Below are 8 crystals of space group Cm with their volume per atom, formation energy, Poisson's ratio and maximum zone-centre phonon frequency without LO shift, all computed with PET-OMat-S using UPET.

| crystal | volume per atom (Å³) | formation energy (eV/atom) | Poisson's ratio | max. phonon at Γ, no LO shift (cm⁻¹) |
|---|---|---|---|---|
| TaNbP4 | 16.21 | -0.6274 | 0.24 | 388 |
| Nb3Co6NiW3 | 13.28 | -0.1165 | 0.30 | 355 |
| Ga4Sb2AsP | 25.94 | -0.2243 | 0.23 | 324 |
| WMo2C3 | 10.46 | -0.2012 | 0.22 | 662 |
| Cd5SeS4 | 26.86 | -0.6399 | 0.35 | 276 |
| TaNb2AsP2 | 16.63 | -0.8427 | 0.26 | 395 |
| Al4GaAs5 | 23.60 | -0.4506 | 0.25 | 360 |
| Ni3Au2Sn2 | 16.89 | -0.1020 | 0.39 | 237 |

No crystal in the table exceeds Cd5SeS4 in volume per atom (26.86 Å³), and none falls below WMo2C3 (10.46 Å³). In this table, a higher maximum zone-centre phonon frequency without LO shift usually comes with a smaller volume per atom. An exception: Ga4Sb2AsP has a higher maximum zone-centre phonon frequency without LO shift than Ni3Au2Sn2 (324 cm⁻¹ against 237 cm⁻¹), yet its volume per atom is larger (25.94 Å³ against 16.89 Å³). Mean volume per atom: 15.37 Å³ for the 3 crystals that contain niobium, 20.75 Å³ for the remaining ones. Nb3Co6NiW3 and Al4GaAs5 have nearly the same maximum zone-centre phonon frequency without LO shift (355 cm⁻¹ and 360 cm⁻¹) but clearly different volumes per atom (13.28 Å³ and 23.60 Å³).

Calculations of this kind do not show whether all of these crystals can be made. Some exist only on paper.